Results for films that contain silicon: band gap and ionisation energy

This table collects calculated band gap and ionisation energy for 13 films that contain silicon, obtained with HSEsol in VASP. The crystal structures were relaxed beforehand with a different method, PBEsol.

| crystal | crystal structure | film | band gap (eV) | ionisation energy (eV) |
|---|---|---|---|---|
| TiSiC2(11-20) | P3m1 | 9.7 Å | 1.7 | 4.7 |
| MgSiO3(100) | – | 12 Å, O at the surface | 6.3 | 9.1 |
| SiS2(110) | I-42d | 13.6 Å | 3.4 | 7.5 |
| Si5Ge(100) | Imm2 | 7.7 Å, H-capped | 1.8 | 5.2 |
| TiSiN2O(010) | Cc | 5.8 Å | 3.2 | 6.1 |
| Si3N4(0001) | P6_3/m | 7.3 Å | 3.2 | 6.7 |
| Si2Sn(100) | I4_1/amd | 4.1 Å, H-capped | 2.0 | 5.2 |
| SiO2(0001) | P3_221 | 5.5 Å | 5.1 | 9.5 |
| Si3Sn(11-20) | R3m | 8.1 Å, H-capped | 1.7 | 5.1 |
| SiGe(001) | Pmma | 16.6 Å, H-capped | 1.4 | 5.0 |
| Mg2Si2SeO5(100) | – | 12 Å, Se at the surface | 1.8 | 4.6 |
| LaNbSi2O8(100) | I-4m2 | 6.9 Å | 4.1 | 8.4 |
| SiGeO4(100) | P-42_1m | 8.6 Å | 4.9 | 9.8 |

The largest band gap in the table belongs to MgSiO3(100) (6.3 eV), the smallest to SiGe(001) (1.4 eV). The band gap generally follows the ionisation energy: a higher ionisation energy mostly comes with a larger band gap. Si3Sn(11-20) has a higher ionisation energy than Mg2Si2SeO5(100) (5.1 eV against 4.6 eV), yet its band gap is smaller: 1.7 eV against 1.8 eV. Averaged over the 6 crystals that contain oxygen, the band gap is 4.2 eV, compared with 2.2 eV for the rest.